The table below lists the maximum shift of a host atom, maximum gap near the Fermi level and outward shift of the neighbours of 8 nitrogen vacancies, all calculated with PBEsol in Quantum ESPRESSO.

```
crystal   crystal structure                                               defect  max. shift of a host atom (Å)  max. gap near the Fermi level (eV)  mean outward shift of neighbours (Å)
GaN                wurtzite                          N vacancy, cell of 35 atoms                          0.060                               2.171                                  -0.1
Ga3AlN4                P3m1            N vacancy (site 2 of 4), cell of 31 atoms                          0.079                               1.829                                  -0.1
ZnGeN2                  R3m  N vacancy (next to 3 Ge and 1 Zn), cell of 27 atoms                          0.079                               0.564                                   0.0
Zr2SN2             P6_3/mmc                          N vacancy, cell of 29 atoms                          0.094                               0.452                                   0.1
Ti2BrN2F                  –     N vacancy (site 2 of 2), sheet, cell of 23 atoms                          0.109                               0.588                                   0.1
Y2Sc3N5                C2/m   N vacancy (next to 3 Sc and 3 Y), cell of 29 atoms                          0.127                               0.346                                   0.1
Ga3InN4                P3m1            N vacancy (site 3 of 4), cell of 31 atoms                          0.273                               0.739                                  -0.1
InAlN2                 P3m1            N vacancy (site 5 of 6), cell of 35 atoms                          0.351                               0.569                                   0.0
```

If we order the crystals by outward shift of the neighbours, the maximum gap near the Fermi level mostly decreases along the list, so a larger outward shift of the neighbours tends to come with a smaller maximum gap near the Fermi level. One exception is the N vacancy in Ti2BrN2F compared with the N vacancy in ZnGeN2. Its outward shift of the neighbours of 0.1 Å exceeds the 0.0 Å of the N vacancy in ZnGeN2, while its maximum gap near the Fermi level of 0.588 eV is larger than the 0.564 eV of the N vacancy in ZnGeN2. Of all the crystals in the table, the N vacancy in GaN has the largest maximum gap near the Fermi level, 2.171 eV, and the N vacancy in Y2Sc3N5 the smallest, 0.346 eV.